The table lists the lattice parameter a, maximum zone-centre phonon frequency without LO shift and formation energy of 8 crystals of space group P3m1 that contain oxygen, calculated with PBEsol in Quantum ESPRESSO 7.5.

| crystal | a (Å) | max. phonon at Γ, no LO shift (cm⁻¹) | formation energy (eV/atom) |
|---|---|---|---|
| Ga2CO | 3.30 | 657 | -0.478 |
| MgHg2O3 | 3.42 | 573 | -0.988 |
| MgZnCd2O4 | 3.39 | 573 | -1.492 |
| MgZn3O4 | 3.25 | 586 | -1.773 |
| ScGa2InO6 | 3.31 | 703 | -2.163 |
| ScBiO3 | 3.55 | 527 | -2.256 |
| MgBeO2 | 3.00 | 847 | -2.553 |
| LaYO3 | 3.78 | 493 | -3.534 |

The table shows a tendency for the maximum zone-centre phonon frequency without LO shift to decrease as the lattice parameter a increases. Counter to this tendency, the maximum zone-centre phonon frequency without LO shift of ScGa2InO6 (703 cm⁻¹) is higher than that of MgZn3O4 (586 cm⁻¹), even though the lattice parameter a of ScGa2InO6 is larger (3.31 Å vs 3.25 Å). The maximum zone-centre phonon frequency without LO shift ranges from 493 cm⁻¹ for LaYO3 to 847 cm⁻¹ for MgBeO2.